rev-vdW-DF2 calculations performed in VASP provide the energy above the bulk and density of states near the Fermi level of the 10 sheets that contain tellurium collected here.

```
crystal             form  energy above the bulk (J/m²)  DOS within 0.2 eV of the Fermi level (states/eV per atom)
Hf3Te2Se3S  single layer                         0.321                                                      0.186
TaPtTe5     single layer                         0.358                                                      0.306
CaSiTe3     single layer                         0.364                                                      0.666
TiPbTe3     single layer                         0.389                                                      0.556
ZrPtTe2S2   single layer                         0.399                                                      0.331
VTe2            2 layers                         0.407                                                      0.685
ZnSiTe3         3 layers                         0.411                                                      0.473
NiSb2Te4        2 layers                         0.440                                                      0.675
Ta2Te           2 layers                         0.511                                                      0.731
Cu2TeS          3 layers                         0.596                                                      0.688
```

With 0.596 J/m², Cu2TeS has the highest energy above the bulk of all entries, whereas the energy above the bulk of Hf3Te2Se3S, 0.321 J/m², is the lowest. Energy above the bulk and density of states near the Fermi level are positively correlated in this set: crystals whose energy above the bulk is higher mostly have a higher density of states near the Fermi level. ZrPtTe2S2 and CaSiTe3 run counter to this tendency. With 0.399 J/m², ZrPtTe2S2 has a higher energy above the bulk than CaSiTe3 with 0.364 J/m², but a lower density of states near the Fermi level: 0.331 states/eV per atom compared with 0.666 states/eV per atom. For TaPtTe5 and CaSiTe3, the energy above the bulk is almost the same (0.358 J/m² versus 0.364 J/m²), whereas the density of states near the Fermi level differs clearly (0.306 states/eV per atom versus 0.666 states/eV per atom).